### Calculated distance to the site's neighbours and maximum gap near the Fermi level of point defects in crystals that contain phosphorus

This table reports calculated distance to the site's neighbours and maximum gap near the Fermi level for 12 point defects in crystals that contain phosphorus. The calculations were made with PBE in GPAW 26.7.0.

| crystal | crystal structure | defect | mean distance to neighbours (Å) | max. gap near the Fermi level (eV) |
|---|---|---|---|---|
| Al2SbP | P-4m2 | Te-doped, cell of 32 atoms | 2.7368 | 0.568 |
| Cs2Na2PBr | P4mm | 25% Pb | 2.7309 | 0.385 |
| Al2AsP | P3m1 | Te-doped, cell of 36 atoms | 2.6876 | 1.702 |
| Al2InAsP2 | Cm | 12.5% Se | 2.6464 | 0.939 |
| Al2In2AsP3 | R3m | Sn-doped, cell of 32 atoms | 2.6441 | 0.712 |
| AlInAsP | P3m1 | S-doped, cell of 36 atoms | 2.5869 | 0.439 |
| P | – | 12.5% Sb, sheet | 2.5556 | 0.839 |
| Ge2PBr | – | 6.25% Li, sheet | 2.5018 | 0.935 |
| Al3AsP2 | Cm | 25% S | 2.4417 | 1.350 |
| AlGa2P3 | P3m1 | 12.5% Si | 2.3100 | 1.318 |
| AlCuGe2P4 | I-4 | Si-doped, cell of 32 atoms | 2.2915 | 0.378 |
| AlPN2 | – | 25% Ge, sheet | 1.9148 | 0.936 |

Among these crystals, the distance to the site's neighbours reaches its maximum of 2.7368 Å for Te-doped Al2SbP and its minimum of 1.9148 Å for AlPN2 with 25% Ge. I find no clear connection between the distance to the site's neighbours and the maximum gap near the Fermi level of these crystals. A similar distance to the site's neighbours need not mean a similar maximum gap near the Fermi level. AlGa2P3 with 12.5% Si and Si-doped AlCuGe2P4 have distances to the site's neighbours of 2.3100 Å and 2.2915 Å, but maximum gaps near the Fermi level of 1.318 eV and 0.378 eV.